### Table of effective hole mass and band gap for crystals that contain molybdenum

This entry holds the effective hole mass and band gap of 8 crystals that contain molybdenum, as calculated with r2SCAN in VASP. The crystal structures had been relaxed with rev-vdW-DF2 before these calculations. The mean atomic masses were worked out from the formulas alone.

```
crystal,mean atomic mass (u),hole mass (mₑ),band gap (eV)
MoS2 (P6_3/mmc),53.36,0.73,1.0
WMoTe2SeS (P3m1),107.67,1.00,0.6
WMoTe3S (P3m1),115.77,1.09,0.3
MoTeSe (Pmmn),100.84,1.35,0.9
WMoO6 (Pmn2_1),46.97,1.79,1.5
Mo4Te6SeS (Pm),105.04,1.79,0.7
WMo3Te5S3 (Pm),100.49,1.84,0.9
W2Mo2Te7S (Pm),123.74,1.85,0.8
```

The largest effective hole mass in the table belongs to W2Mo2Te7S (1.85 mₑ), the smallest to MoS2 (0.73 mₑ). Knowing the mean atomic mass of a crystal here says little about its effective hole mass. MoTeSe and WMo3Te5S3 have nearly the same mean atomic mass (100.84 u and 100.49 u), but their effective hole masses differ clearly, 1.35 mₑ against 1.84 mₑ. The calculations do not establish that each of these crystals can be made. Some of them are, for now, only on paper.